## Calculated transverse speed of sound, static permittivity and elastic constant C12 of crystals of space group F-43m

Below are 8 crystals of space group F-43m with their transverse speed of sound, static permittivity and elastic constant C12. The values come from calculations with PBEsol, run in VASP. The mean atomic mass is not a calculated result. It follows from the formula.

| crystal | transverse speed of sound (km/s) | mean atomic mass (u) | static relative permittivity | C12 (GPa) |
|---|---|---|---|---|
| SiPb6O8 | 1.66 | 93 | 11.7 | 26 |
| SiGe6O8 | 2.36 | 39 | 12.3 | 31 |
| SiSn6O8 | 2.01 | 58 | 14.1 | 33 |
| MgZnFeH6 | 3.47 | 17 | 36.6 | 61 |
| ZnTeO4 | 1.62 | 43 | 6.4 | 62 |
| HfGeO4 | 2.30 | 53 | 4.0 | 92 |
| Mg4SiPbO8 | 3.65 | 33 | 11.3 | 114 |
| Sc4ZnCdO8 | 3.72 | 35 | 16.7 | 125 |

Crystals with a higher mean atomic mass mostly have a lower transverse speed of sound. SiSn6O8 is an exception. Its mean atomic mass is higher than that of ZnTeO4 (58 u against 43 u). But its transverse speed of sound is higher: 2.01 km/s against 1.62 km/s.

The transverse speed of sound is highest for Sc4ZnCdO8 (3.72 km/s) and lowest for ZnTeO4 (1.62 km/s). Consider SiGe6O8 2.36 km/s, SiSn6O8 2.01 km/s, SiPb6O8 1.66 km/s. One element goes down a group from each crystal to the next. The transverse speed of sound falls every time.